Crystals with the fcc structure: density, mean nearest-neighbour distance and elastic constant C44

The table below lists the density, mean nearest-neighbour distance and elastic constant C44 of 8 crystals with the fcc structure, as calculated with PBEsol in VASP 6.6.1.

```
crystal  density (g/cm³)  mean nearest-neighbour distance (Å)  C44 (GPa)
Cu                  9.30                                2.522       92.1
Pr                 10.31                                3.178       41.5
Sc                  3.17                                3.219       35.2
Gd                  8.58                                3.504       27.3
Mg                  1.78                                3.176       25.2
Er                  9.16                                3.500       24.3
K                   0.91                                4.648        2.8
Cs                  2.02                                5.363        1.6
```

Crystals with a higher elastic constant C44 mostly have a smaller mean nearest-neighbour distance. An exception is found in Sc and Mg: Sc has the higher elastic constant C44 of the two (35.2 GPa against 25.2 GPa), yet its mean nearest-neighbour distance is larger than that of Mg (3.219 Å against 3.176 Å). In this set, the elastic constant C44 is highest for Cu and lowest for Cs, with values of 92.1 GPa and 1.6 GPa.